**Formation energy and minimum optical phonon frequency of crystals of space group P6_3/mmc**

What follows is a table of formation energy and minimum optical phonon frequency for 15 crystals of space group P6_3/mmc, computed with PBEsol in VASP. Mean atomic masses are taken from the formulas rather than calculated.

| crystal | mean atomic mass (u) | formation energy (eV/atom) | min. optical phonon at Γ (cm⁻¹) |
|---|---|---|---|
| LiLaSi | 58 | -0.5253 | -95.65 |
| CeIrAs | 136 | -0.9835 | -90.37 |
| ZrNb2C | 72 | -0.3338 | -69.19 |
| InAuTe | 146 | -0.0493 | -47.39 |
| YTi2N | 50 | -0.8677 | -46.95 |
| Li2MgCd | 38 | -0.0882 | -41.89 |
| CsHgSb | 152 | -0.3991 | 25.92 |
| AlAuS2 | 72 | -0.7433 | 31.88 |
| Li2AgP | 38 | -0.5096 | 33.31 |
| LiSiPb | 81 | 0.0887 | 39.84 |
| Ba3BPO3 | 63 | -2.3397 | 47.15 |
| Na2MgSn | 47 | -0.2192 | 48.01 |
| Ti2In | 70 | -0.1575 | 48.75 |
| BaAuAs | 136 | -0.9513 | 51.84 |
| TaCr2 | 95 | -0.1048 | 85.81 |

The highest minimum optical phonon frequency in the table belongs to TaCr2 at 85.81 cm⁻¹, and the lowest to LiLaSi at -95.65 cm⁻¹. Comparing formation energy with minimum optical phonon frequency across the table, I don't see a clear pattern.

Imaginary phonon frequencies show up as negative values in the table. Whenever one appears, the structure is not stable in the form that was calculated.